# Net spin moment per atom, density of states near the Fermi level and mean nearest-neighbour distance, crystals that contain ruthenium

Net spin moment per atom, density of states near the Fermi level and mean nearest-neighbour distance were calculated for 9 crystals that contain ruthenium with PBE in the unnamed plane-wave code and are collected below.

```
crystal     structure  net moment per atom (μB)  DOS within 0.2 eV of the Fermi level (states/eV per atom)  mean nearest-neighbour distance (Å)
Ni3Ru3P4         Pmm2                     0.007                                                      0.523                               2.2564
Zr3RuW2Si3       Amm2                     0.014                                                      0.561                               2.6071
Sc2AlRuO6        I4/m                     0.100                                                      0.434                               1.9350
Co3RuSi3Ge         R3                     0.122                                                      0.558                               2.3463
Ag2Ir3Ru5        Cmmm                     0.163                                                      1.274                               2.6890
BaSrRuPbO6        I-4                     0.239                                                      0.209                               2.1461
Cr2AuRuO4        C2/m                     0.927                                                      0.503                               2.0047
Co2RuSi       Heusler                     1.006                                                      1.115                               2.4994
MnRuAs          P-62m                     1.326                                                      0.447                               2.5195
```

In this set, density of states near the Fermi level does not follow net spin moment per atom in any clear way. The largest net spin moment per atom belongs to MnRuAs (1.326 μB) and the smallest to Ni3Ru3P4 (0.007 μB).